For 8 crystals that contain cobalt, density, formation energy and volume per atom were computed. The method was MACE-MPA-0, and the program was MACE. The table shows the results. The mean atomic mass is not a calculated result. It follows from the formula.

<table>
<tr><th>crystal</th><th>mean atomic mass (u)</th><th>density (g/cm³)</th><th>formation energy (eV/atom)</th><th>volume per atom (Å³)</th></tr>
<tr><td>CoGe (P6_3/mmc)</td><td>65.8</td><td>6.52</td><td>0.21</td><td>16.75</td></tr>
<tr><td>CoGe (Pnma)</td><td>65.8</td><td>8.25</td><td>-0.23</td><td>13.24</td></tr>
<tr><td>InCo2Ni (Cmmm)</td><td>72.8</td><td>9.07</td><td>0.26</td><td>13.33</td></tr>
<tr><td>CoNiW2 (P4/mmm)</td><td>121.3</td><td>15.03</td><td>0.22</td><td>13.40</td></tr>
<tr><td>Al4Co3 (Cm)</td><td>40.7</td><td>5.24</td><td>-0.35</td><td>12.88</td></tr>
<tr><td>Co4RuSi10 (I4/mmm)</td><td>41.2</td><td>5.11</td><td>-0.45</td><td>13.38</td></tr>
<tr><td>MnCo3Si3Pb (R3)</td><td>65.4</td><td>8.33</td><td>-0.11</td><td>13.04</td></tr>
<tr><td>CoNi (CsCl type)</td><td>58.8</td><td>8.78</td><td>0.15</td><td>11.12</td></tr>
</table>

Sorted by formation energy, the crystals show a mostly rising density. A crystal with a higher formation energy usually has a higher density. Compare CoGe (P6_3/mmc) and MnCo3Si3Pb. For CoGe (P6_3/mmc), the formation energy is 0.21 eV/atom, for MnCo3Si3Pb it is -0.11 eV/atom. So the formation energy of CoGe (P6_3/mmc) is higher. But the density of CoGe (P6_3/mmc), 6.52 g/cm³, is lower than that of MnCo3Si3Pb, 8.33 g/cm³. InCo2Ni has the highest formation energy in the table, 0.26 eV/atom. The lowest formation energy belongs to Co4RuSi10, with -0.45 eV/atom.